### Films that contain gallium: ionisation energy and minimum direct gap

Here are 10 films that contain gallium with their ionisation energy and minimum direct gap. The values were calculated with PBE, using Quantum ESPRESSO.

| crystal | crystal structure | film | ionisation energy (eV) | minimum direct gap (eV) |
|---|---|---|---|---|
| ScGaO3(11-20) | R-3 | 7.8 Å | 6.558 | 3.06 |
| GaP(11-20) | – | 8 Å, P at the surface | 5.551 | 1.98 |
| Al2GaAsN2(100) | P2_1 | 5.2 Å | 5.586 | 1.79 |
| AlGaSbP(11-20) | R3m | 4.1 Å | 5.344 | 1.67 |
| GaInSbP(11-20) | R3m | 4.3 Å | 5.204 | 1.58 |
| Ga2InAsP2(100) | – | 8 Å, As at the surface | 5.133 | 1.35 |
| AlGa5N6(10-10) | P31m | 4.8 Å | 5.539 | 1.31 |
| Al2Ga2C3(11-20) | R-3m | 6.7 Å | 4.762 | 1.17 |
| AlGa2In3N6(10-10) | P31m | 15.2 Å | 5.286 | 0.72 |
| Ga3Sb2P(110) | – | 13 Å, P at the surface | 4.691 | 0.24 |

Of the crystals in the table, ScGaO3(11-20) has the largest minimum direct gap (3.06 eV) and Ga3Sb2P(110) the smallest minimum direct gap (0.24 eV). There is a tendency for a higher ionisation energy to go with a larger minimum direct gap. It is a tendency, not a strict rule.

Compare AlGa5N6(10-10) with GaInSbP(11-20): the ionisation energy is 5.539 eV for AlGa5N6(10-10) and 5.204 eV for GaInSbP(11-20), so AlGa5N6(10-10) has the higher ionisation energy. Even so, its minimum direct gap of 1.31 eV is smaller than the 1.58 eV of GaInSbP(11-20). A further case is AlGa2In3N6(10-10) compared with Ga2InAsP2(100). Its ionisation energy is higher, 5.286 eV rather than 5.133 eV, while its minimum direct gap is smaller, 0.72 eV rather than 1.35 eV.